Below you will find 8 point defects in crystals that contain aluminium, each with its distance to the site's neighbours and change in volume per atom as calculated in MACE with MACE-MPA-0+D3(BJ).

\begin{tabular}{lrrrr}
\hline
crystal & crystal structure & defect & mean distance to neighbours (Å) & change in volume (\%) \\
\hline
Al2AsP & P-4m2 & 25\% Ge & 2.465 & 2.71 \\
Al5InN6 & P3m1 & 16.7\% C & 1.956 & 2.45 \\
AlIn5N6 & R3 & C-doped, cell of 24 atoms & 2.127 & 0.95 \\
AlInCdO4 & R3m & Ge-doped, cell of 28 atoms & 1.895 & 0.86 \\
Al2GaSb3 & P3m1 & 6.25\% Hg & 2.759 & 0.74 \\
AlBPN & P3m1 & Ge-doped, cell of 36 atoms & 1.933 & 0.07 \\
Al2In4Sb5P & P3m1 & Se-doped, cell of 36 atoms & 2.697 & -0.89 \\
ZnAl4SnO8 & C2/m & 6.25\% N & 1.916 & -2.05 \\
\hline
\end{tabular}

If you sort the crystals by change in volume per atom, the distance to the site's neighbours jumps around without any clear trend. Of the crystals in the table, Al2AsP with 25% Ge has the largest change in volume per atom (2.71 %) and ZnAl4SnO8 with 6.25% N the smallest change in volume per atom (−2.05 %).